Listed here are the transverse speed of sound, Grüneisen parameter and isotopically pure lattice thermal conductivity at 300 K of 9 crystals of two elements, each value calculated with r2SCAN in VASP 6.6.1.

| crystal | structure | transverse speed of sound (km/s) | Grüneisen parameter at 300 K | lattice thermal conductivity at 300 K, single isotopes (W/(m K)) |
|---|---|---|---|---|
| AlN | rock salt | 7.7 | 1.693 | 81 |
| GaAs | zinc blende | 3.0 | 0.811 | 45 |
| SiC | P6_3mc | 8.0 | 0.733 | 455 |
| SiGe | zinc blende | 4.0 | 0.667 | 206 |
| InP | zinc blende | 2.7 | 0.660 | 79 |
| SiGe | P-6m2 | 3.9 | 0.629 | 101 |
| MgSe | zinc blende | 2.3 | 0.603 | 30 |
| Si7Sn | Amm2 | 4.5 | 0.542 | 56 |
| Si7Ge | Amm2 | 5.0 | 0.538 | 82 |

In most pairs of crystals, the one with the higher transverse speed of sound also has the higher isotopically pure lattice thermal conductivity at 300 K. One deviation concerns AlN and SiGe (zinc blende): with 7.7 km/s against 4.0 km/s, AlN has the higher transverse speed of sound, yet its isotopically pure lattice thermal conductivity at 300 K, 81 W/(m K), is lower than the 206 W/(m K) of SiGe (zinc blende). The same break occurs between Si7Sn and SiGe (P-6m2), too. In my data Si7Sn has a transverse speed of sound of 4.5 km/s and SiGe (P-6m2) one of 3.9 km/s, so the transverse speed of sound of Si7Sn is higher. Even so, the isotopically pure lattice thermal conductivity at 300 K of Si7Sn comes out at 56 W/(m K), which is lower than the 101 W/(m K) of SiGe (P-6m2). No crystal here has an isotopically pure lattice thermal conductivity at 300 K above that of SiC (455 W/(m K)) or below that of MgSe (30 W/(m K)). Averaged over the 5 crystals that contain silicon, the isotopically pure lattice thermal conductivity at 300 K is 180 W/(m K). For the rest it is 59 W/(m K).